## Comparison of crystals that contain oxygen by static permittivity, electronic permittivity and density

Here you will find 12 crystals that contain oxygen with their static permittivity, electronic permittivity and density, each value calculated using PBE+D3(BJ) as implemented in VASP. These results do not show that every listed crystal can be made. Several may exist only on paper.

```
crystal	structure	static relative permittivity	electronic relative permittivity	density (g/cm³)
CrO3	Ama2	6.56	4.173	2.8
AlHO2	Pnma	8.68	3.087	3.4
SeO3	C2/m	9.21	4.116	4.3
MoO3	Ama2	10.27	4.245	3.8
LaY3I4O4	I4mm	13.53	4.948	5.7
LaYI2O2	Imma	13.81	4.963	5.8
MgSn2PbO4	I4mm	14.33	6.272	6.1
ZnSn3O4	Amm2	16.15	6.874	5.8
V2O5	Pmmn	18.43	5.592	3.4
SbOF	Pnma	19.73	4.179	5.3
CdMoTeO6	P-42_1m	23.30	4.869	5.6
Bi4BrCl3O4	I4mm	41.66	6.295	7.8
```

Of all entries, ZnSn3O4 has the highest electronic permittivity (6.874) and AlHO2 has the lowest electronic permittivity (3.087). The density mostly follows the electronic permittivity. Crystals whose electronic permittivity is higher generally show a higher density. V2O5 runs against this trend. Its electronic permittivity is higher than that of SbOF (5.592 against 4.179), yet its density is lower (3.4 g/cm³ against 5.3 g/cm³).